Calculated values of shear modulus, formation energy, band gap and effective electron mass for 6 crystals of space group P-43m that contain arsenic follow. All runs used PBEsol in the unnamed code. With PBEsol, calculated band gaps tend to fall short of measured ones.

```
crystal      shear modulus (GPa)  formation energy (eV/atom)  band gap (eV)  electron mass (mₑ)
Al4As3P                     41.1                     -0.4684           1.23                0.30
Ti4Co4SbAs3                 92.5                     -0.8329           1.23                3.02
Al4AsP3                     44.1                     -0.5386           1.16                0.29
Ti4Co4Sb3As                 85.1                     -0.7419           1.14                2.28
Al4Sb3As                    31.0                     -0.1791           0.75                0.17
Al4SbAs3                    36.1                     -0.3329           0.65                0.15
```

The highest shear modulus belongs to Ti4Co4SbAs3, the lowest to Al4Sb3As. The order by formation energy is the order by shear modulus reversed, without exception.